### Longitudinal speed of sound and density of states near the Fermi level of elemental crystals

Below are the longitudinal speed of sound and density of states near the Fermi level for 14 elemental crystals. All values come from AM05 calculations that I ran in VASP.

```
crystal	structure	longitudinal speed of sound (km/s)	DOS within 0.2 eV of the Fermi level (states/eV per atom)
Sn	I4/mmm	3.12	0.531
Hf	P6/mmm	3.82	0.810
Ag	fcc	3.88	0.262
Pt	fcc	4.21	1.772
Ca	fcc	4.24	1.258
Ge	diamond	4.97	0.018
Cu	fcc	5.10	0.296
Rh	fcc	6.50	1.272
Ti	P6/mmm	6.51	0.964
Co	hcp	6.56	0.854
Ru	fcc	6.99	1.042
Al	fcc	7.04	0.389
Ru	hcp	7.18	0.783
Fe	fcc	7.78	1.631
```

Knowing the longitudinal speed of sound of a crystal in this set tells me little about its density of states near the Fermi level. Fe has the highest longitudinal speed of sound in the table, at 7.78 km/s, and Sn the lowest longitudinal speed of sound, at 3.12 km/s.